The table lists minimum direct gap and volume per atom for 9 crystals that contain selenium, all calculated with r2SCAN in VASP.

\begin{tabular}{lrr}
\hline
crystal & minimum direct gap (eV) & volume per atom (Å³) \\
\hline
Mg2Cd2Te3Se (Cm) & 1.76 & 32.640 \\
Ag2Se (Pn-3m) & 1.72 & 29.976 \\
Cd4Te3Se (Pmm2) & 0.98 & 33.575 \\
Ba2CdSe3 (Pnma) & 2.13 & 31.722 \\
Mg2ZnSe2S (Cmc2\_1) & 3.14 & 23.784 \\
Mg3CdSeS3 (Amm2) & 2.54 & 24.109 \\
AgAsSe2 (R3m) & 0.78 & 21.745 \\
ZnCdHgSe3 (Cm) & 0.56 & 26.896 \\
MgCu2GeSe4 (I-42m) & 0.45 & 22.611 \\
\hline
\end{tabular}

The largest minimum direct gap in the table belongs to Mg2ZnSe2S (3.14 eV), the smallest minimum direct gap to MgCu2GeSe4 (0.45 eV). Across these crystals, minimum direct gap and volume per atom do not follow each other in any evident way. Some of these crystals exist only on paper, and the calculations here do not show which of them can be made.